Here we have 14 films that contain gallium. For each one, the surface energy and band gap were calculated with PBE in VASP.

| crystal | crystal structure | film | surface energy (J/m²) | band gap (eV) |
|---|---|---|---|---|
| Sc2Al3GaN6(100) | C2/m | 4.5 Å | 2.636 | 0.00 |
| ScAlGaN3(11-20) | P3m1 | 4.6 Å | 2.478 | 0.44 |
| ScGaN2(10-10) | R-3m | 4.5 Å | 2.011 | 0.00 |
| V2Ga5(100) | P4/mbm | 9.0 Å | 1.485 | 0.00 |
| TaGa3(100) | I4/mmm | 3.8 Å | 1.471 | 0.00 |
| Ga2CS(11-20) | R3m | 7.0 Å | 0.943 | 0.99 |
| GaAu(010) | Pnma | 5.6 Å | 0.697 | 0.00 |
| Ga2Au(110) | antifluorite | 11.0 Å | 0.654 | 0.00 |
| BaGa2As2(010) | P2_1/c | 5.1 Å | 0.571 | 0.72 |
| Al2GaSb3(010) | Imm2 | 19.8 Å | 0.567 | 0.60 |
| Ga5SbP4(100) | Imm2 | 4.0 Å | 0.479 | 1.71 |
| Ga2SbAs(11-20) | P3m1 | 8.4 Å | 0.364 | 1.08 |
| GaBiO3(001) | C2/m | 6.9 Å | 0.298 | 2.23 |
| Ga2InBiAs2(11-20) | P3m1 | 4.3 Å | 0.231 | 1.21 |

Sc2Al3GaN6(100) has the highest surface energy here, 2.636 J/m². Ga2InBiAs2(11-20) has the lowest, 0.231 J/m². The band gap and the surface energy tend to go opposite ways. A larger band gap usually comes with a lower surface energy. There can be exceptions. Compare ScAlGaN3(11-20) with GaAu(010). The band gap is 0.44 eV for ScAlGaN3(11-20) and 0.00 eV for GaAu(010). The surface energy is 2.478 J/m² for ScAlGaN3(11-20) and 0.697 J/m² for GaAu(010). So here the trend breaks, since the surface energy of ScAlGaN3(11-20) is higher. Look at the 3 crystals that contain scandium. On average their surface energy is 2.375 J/m². For the rest it is 0.705 J/m².